Below you will find band gap, volume per atom and density of states near the Fermi level of 16 crystals of three elements. The numbers come from LAK calculations run in VASP 6.6.1. Mean atomic mass is listed for reference only. It comes from the formula, not from the calculations.

```
crystal                    band gap (eV)  volume per atom (Å³)  DOS within 0.2 eV of the Fermi level (states/eV per atom)  mean atomic mass (u)
Ti4CN3 (Pm-3m)                      0.00                 9.899                                                       0.38                    31
Ta4NbN5 (Amm2)                      0.00                11.134                                                       0.03                    89
ZrMoN2 (P6_3/mmc)                   0.00                11.335                                                       0.23                    54
NbMo2N3 (P-6)                       0.00                11.373                                                       0.78                    54
ZrTaN2 (P-6m2)                      0.00                11.562                                                       0.37                    75
TaClF3 (cubic perovskite)           0.00                13.546                                                       0.39                    55
TaCo2Mo (Cmmm)                      0.00                13.873                                                       0.89                    99
Fe2NiSn (F-43m)                     0.00                14.209                                                       0.39                    72
Ta2SiC (R-3m)                       0.00                14.261                                                       0.64                   100
LuFe2Si2 (I4/mmm)                   0.00                14.492                                                       0.81                    69
NaPt3B (P6/mmm)                     0.00                15.305                                                       0.28                   124
Ba2NbO4 (I4/mmm)                    0.00                16.614                                                       0.42                    62
CoAuAs2 (P-3m1)                     0.00                17.497                                                       0.67                   101
Zr3AlN (Cmcm)                       0.00                18.007                                                       0.49                    63
SiGe2C (P3m1)                       0.00                18.733                                                       0.22                    46
AlSbAs2 (P-4m2)                     0.00                29.088                                                       0.29                    75
```

There is no obvious pattern connecting volume per atom with mean atomic mass in the table.